I calculated the shear modulus, transverse speed of sound, elastic constant C11 and elastic constant C12 of 9 crystals of two elements with SevenNet-0 in SevenNet 0.13.0. The results are in the table.

<table>
<tr><th>crystal</th><th>shear modulus (GPa)</th><th>transverse speed of sound (km/s)</th><th>C11 (GPa)</th><th>C12 (GPa)</th></tr>
<tr><td>Li5Al4 (P-3m1)</td><td>16.1</td><td>3.13</td><td>80</td><td>28.5</td></tr>
<tr><td>Fe3Sn (Cu3Au type)</td><td>61.9</td><td>2.69</td><td>210</td><td>128.0</td></tr>
<tr><td>YPt3 (Cu3Au type)</td><td>44.7</td><td>1.68</td><td>218</td><td>146.0</td></tr>
<tr><td>LiGd (CsCl type)</td><td>16.2</td><td>1.77</td><td>45</td><td>24.9</td></tr>
<tr><td>Hf3Au4 (R-3)</td><td>18.7</td><td>1.08</td><td>180</td><td>148.6</td></tr>
<tr><td>MoN (WC type)</td><td>102.6</td><td>3.40</td><td>424</td><td>278.6</td></tr>
<tr><td>WGe2 (I4/mmm)</td><td>45.2</td><td>1.96</td><td>199</td><td>147.9</td></tr>
<tr><td>HfZn2 (cubic Laves)</td><td>28.9</td><td>1.67</td><td>154</td><td>96.2</td></tr>
<tr><td>MgO (zinc blende)</td><td>45.5</td><td>4.09</td><td>140</td><td>96.1</td></tr>
</table>

In most cases, the crystal with the higher elastic constant C11 also has the higher elastic constant C12. An exception is Fe3Sn: its elastic constant C11 is higher than that of Hf3Au4 (210 GPa against 180 GPa), yet its elastic constant C12 is lower (128.0 GPa against 148.6 GPa). The elastic constant C11 is highest for MoN (424 GPa) and lowest for LiGd (45 GPa).